Table of minimum direct gap and volume per atom for crystals that contain tungsten

The minimum direct gap and volume per atom given here for 6 crystals that contain tungsten were calculated, with LDA as the method and SIESTA 5.4.2 as the code. Unlike the other columns, the mean atomic mass is simply worked out from the formula.

| crystal | structure | mean atomic mass (u) | minimum direct gap (eV) | volume per atom (Å³) |
|---|---|---|---|---|
| AuW2SbO8 | P2 | 67.87 | 1.3 | 12.7 |
| W3MoO12 | Cm | 52.47 | 0.8 | 13.6 |
| W4SeS7 | Pm | 86.56 | 1.4 | 17.3 |
| WSnO5 | I4mm | 54.65 | 2.0 | 18.5 |
| W3MoSe6S2 | Pm | 98.78 | 1.2 | 19.2 |
| WTeSe | P-3m1 | 130.14 | 1.4 | 21.7 |

In most cases, the crystal with the larger volume per atom also has the higher mean atomic mass. Against the tendency, the mean atomic mass of W3MoO12 is lower than that of AuW2SbO8 (52.47 u against 67.87 u), even though W3MoO12 has the larger volume per atom (13.6 Å³ against 12.7 Å³). The largest volume per atom belongs to WTeSe, at 21.7 Å³. The smallest belongs to AuW2SbO8, at 12.7 Å³.